The values in the table come from r2SCAN+D3(BJ) calculations in VASP 6.6.1 and give the mean nearest-neighbour distance, energy above the bulk and band gap of 12 single layers.

```
crystal,mean nearest-neighbour distance (Å),energy above the bulk (J/m²),band gap (eV)
Ga2In2SeS3,2.39,0.261,2.4
ZrBrN,2.35,0.237,2.3
ZrTiP2Cl2,2.48,0.328,1.9
SiSeS,2.37,0.323,1.0
MnS2,2.20,0.395,0.8
BiSb3Te3Se3,2.88,0.327,0.8
ZrSiTe,2.78,0.507,0.0
ZrTe5,2.89,0.282,0.0
GeSnBi4Se8,2.82,0.338,0.0
TiTe2,2.77,0.423,0.0
Cu2TeS,2.36,0.630,0.0
HfTaSe2S2,2.53,0.397,0.0
```

Cu2TeS has the highest energy above the bulk in the table, 0.630 J/m², and ZrBrN has the lowest, 0.237 J/m². In most cases, a crystal with a larger band gap has a lower energy above the bulk. The tendency does not hold for MnS2 and ZrTe5. With 0.8 eV against 0.0 eV, MnS2 has the larger band gap, yet its energy above the bulk is higher: 0.395 J/m² against 0.282 J/m². The mean energy above the bulk is 0.434 J/m² among the 5 crystals that contain tellurium and 0.326 J/m² among the others.